### Computed density of states near the Fermi level and maximum shift of a host atom of point defects in crystals that contain tin

The table lists density of states near the Fermi level and maximum shift of a host atom for 12 point defects in crystals that contain tin. All values were calculated with PBEsol in VASP 6.6.1.

```
crystal    crystal structure                                                       defect  DOS within 0.4 eV of the Fermi level (states/eV per atom)  max. shift of a host atom (Å)
SiSn                     R3m            Si-on-Sn antisite (site 3 of 5), cell of 30 atoms                                                      0.112                          0.218
SnGeSiC                 P3m1                   Sn vacancy (site 2 of 3), cell of 35 atoms                                                      0.144                          2.276
Si3Sn2                   R3m                             O interstitial, cell of 31 atoms                                                      0.194                          1.803
LiAg2Sn              Heusler                          Li-on-Ag antisite, cell of 32 atoms                                                      0.223                          0.033
LiMgPtSn               F-43m                          Mg-on-Sn antisite, cell of 32 atoms                                                      0.255                          0.020
ZnAg6Sn                 Pmm2                          Ag-on-Sn antisite, cell of 32 atoms                                                      0.293                          0.045
HfSnTe2S2               Imma                           S-on-Sn antisite, cell of 24 atoms                                                      0.309                          0.398
Na2AuSn                F-43m  Au-on-Na antisite (next to 4 Na and 4 Sn), cell of 32 atoms                                                      0.313                          0.268
AuSn               NiAs type                          Sn-on-Au antisite, cell of 32 atoms                                                      0.379                          0.131
Hf2SnC              P6_3/mmc                          Hf-on-Sn antisite, cell of 32 atoms                                                      0.438                          0.042
ScSn3               P6_3/mmc                          Sc-on-Sn antisite, cell of 24 atoms                                                      0.599                          0.314
Ti5Sn3              P6_3/mcm                  Ti vacancy (15-fold site), cell of 31 atoms                                                      0.922                          0.302
```

At 2.276 Å, the Sn vacancy in SnGeSiC has the largest maximum shift of a host atom in the table. At the other end stands the Mg-on-Sn antisite in LiMgPtSn, with 0.020 Å. In this table the maximum shift of a host atom and the density of states near the Fermi level show no clear relation. Crystals that contain silicon number 3. Their maximum shift of a host atom averages 1.432 Å. The rest average 0.173 Å.